Calculated substitution energy, change in volume per atom and distance to the site's neighbours of zinc-doped crystals

Below are the substitution energy, change in volume per atom and distance to the site's neighbours of 17 zinc-doped crystals. All values come from MACE-MPA-0 calculations run in MACE.

| crystal | crystal structure | defect | substitution energy (eV) | change in volume (%) | mean distance to neighbours (Å) |
|---|---|---|---|---|---|
| Ge3N4 | P6_3/m | Zn-doped, cell of 42 atoms | 2.096 | 1.74 | 1.97 |
| TiAl2O5 | Cmcm | Zn-doped, cell of 48 atoms | 5.259 | 1.74 | 2.10 |
| AlInCu2O4 | R-3m | Zn-doped, cell of 32 atoms | 3.719 | 2.72 | 2.18 |
| Sc2AlN3 | P-3m1 | Zn-doped, cell of 24 atoms | 3.229 | 1.81 | 2.22 |
| GaInP2 | R3m | Zn-doped, cell of 32 atoms | -0.320 | -1.75 | 2.40 |
| AlIn3P4 | P-42m | Zn-doped, −2.4% biaxial strain in the (001) plane, cell of 32 atoms | 0.730 | 0.10 | 2.41 |
| Co3NiSi8 | Pmmm | Zn-doped, cell of 24 atoms | 3.399 | 2.36 | 2.47 |
| Al3Ga4As7 | C2 | Zn-doped, cell of 28 atoms | 0.417 | 0.62 | 2.47 |
| LaNiSi | I4_1md | Zn-doped, −1.5% biaxial strain in the (001) plane, cell of 30 atoms | 0.267 | 0.85 | 2.48 |
| CaAl2Si2 | P-3m1 | Zn-doped, cell of 30 atoms | 0.316 | -0.02 | 2.53 |
| CdSiAs2 | I-42d | Zn-doped, cell of 32 atoms | -0.159 | -1.17 | 2.53 |
| SrCu2As2 | I4/mmm | Zn-doped, cell of 25 atoms | -0.024 | 1.52 | 2.54 |
| Co4Si3Ge | R3 | Zn-doped, cell of 32 atoms | 2.285 | 1.63 | 2.62 |
| Ta2Ni | I4/mcm | Zn-doped, cell of 24 atoms | 0.941 | 0.88 | 2.64 |
| AlIn5Sb6 | Cm | Zn-doped, cell of 24 atoms | 0.041 | -1.78 | 2.69 |
| PtIr3 | Cmmm | Zn-doped, cell of 32 atoms | -0.597 | -0.18 | 2.72 |
| TiAlGa | I-4m2 | Zn-doped, cell of 24 atoms | 0.163 | -0.30 | 2.79 |

- Of all the crystals listed, Zn-doped TiAl2O5 has the highest substitution energy at 5.259 eV, while Zn-doped PtIr3 has the lowest at -0.597 eV.
- On the whole, the change in volume per atom goes up with the substitution energy: where the substitution energy is higher, the change in volume per atom is mostly larger too.
- The trend does not hold for Zn-doped AlIn3P4 and Zn-doped SrCu2As2. The substitution energy is 0.730 eV for Zn-doped AlIn3P4 and -0.024 eV for Zn-doped SrCu2As2, while the change in volume per atom is 0.10 % for Zn-doped AlIn3P4, which is smaller than the 1.52 % of Zn-doped SrCu2As2.

Defect energies are given for neutral defects, with atoms exchanged with the pure elements.